## Effective hole mass and band gap for a set of crystals of four elements

Calculations with LDA, carried out in GPAW, provide the effective hole mass and band gap of the 15 crystals of four elements listed in the table below. The crystal structures used in these calculations had previously been relaxed with r2SCAN+rVV10. Unlike the other columns, the mean atomic mass is not calculated but is determined by the formula alone.

```
crystal,mean atomic mass (u),hole mass (mₑ),band gap (eV)
MgZrGe2O5 (P3m1),37.86,3.976,0.928
MgSnP2S6 (C2),39.73,0.939,1.534
ScGe2SbS5 (P3m1),52.48,0.558,0.802
WMo3Se3S5 (Pm),72.41,0.869,0.794
GeSnSeS (Pm),75.59,0.428,0.658
ScGe2SbSe5 (P3m1),78.54,1.042,0.648
Ge3SnTeSe3 (Pm),87.64,0.361,0.493
Sn4TeSeS2 (Pm),93.19,0.734,0.411
W2Mo2Se7S (P3m1),95.37,1.211,0.538
Ge4SnTe4Se (R3m),99.86,0.231,0.468
ScPbPI2 (P-6m2),107.39,0.902,0.859
WMo3Te5Se3 (Pm),112.22,1.642,0.797
InGeBi3Se7 (P3m1),113.93,0.481,0.514
Ge2BiSbTe5 (P3m1),123.78,0.107,0.471
GeBi3SbTe7 (P3m1),142.88,0.142,0.413
```

The effective hole mass and the band gap tend to increase together: crystals with a larger effective hole mass mostly show a larger band gap. The tendency does not hold for W2Mo2Se7S and ScGe2SbS5. The effective hole mass is 1.211 mₑ for W2Mo2Se7S and 0.558 mₑ for ScGe2SbS5, but the band gap of W2Mo2Se7S, 0.538 eV, is smaller than the 0.802 eV of ScGe2SbS5.

Among the 3 crystals that contain bismuth, the effective hole mass averages 0.243 mₑ, whereas the remaining crystals average 1.074 mₑ. The largest effective hole mass in the table belongs to MgZrGe2O5, at 3.976 mₑ, while the smallest is that of Ge2BiSbTe5, at 0.107 mₑ.